The table lists the density and mean nearest-neighbour distance of 9 crystals that contain cobalt, calculated with PBEsol in Quantum ESPRESSO 7.5. The mean atomic mass was obtained from the formula of each crystal, not calculated.

```
crystal                density (g/cm³)  mean nearest-neighbour distance (Å)  mean atomic mass (u)
FeCoPt2 (I-4m2)                 15.919                                 2.64                126.23
CoNiSi4 (R-3m)                   5.030                                 2.28                 38.33
HfCoBi (half-Heusler)           12.927                                 2.65                148.80
Co2Ni3Si10 (R-3m)                5.006                                 2.28                 38.32
Al8CoNiRh2Ru4 (Cmmm)             7.657                                 2.53                 58.97
CoCuPt2 (I-4m2)                 16.203                                 2.62                128.16
HfCoNiSi2 (C2)                   8.945                                 2.35                 70.46
Zr6InCoSb (P-62m)                7.536                                 2.79                 93.65
CdCo2Ge (Heusler)                9.798                                 2.55                 75.73
```

- A higher density mostly goes with a higher mean atomic mass, though not in every case.
- Exceptions exist. One is HfCoNiSi2, whose density of 8.945 g/cm³ is higher than the 7.536 g/cm³ of Zr6InCoSb, while its mean atomic mass of 70.46 u is lower than the 93.65 u of Zr6InCoSb.
- The lower density of Zr6InCoSb comes from the space its atoms occupy: 20.636 Å³ per atom, against 13.079 Å³ for HfCoNiSi2. This outweighs their greater mass.
- The 4 crystals that contain nickel have a mean density of 6.660 g/cm³, the others one of 12.477 g/cm³.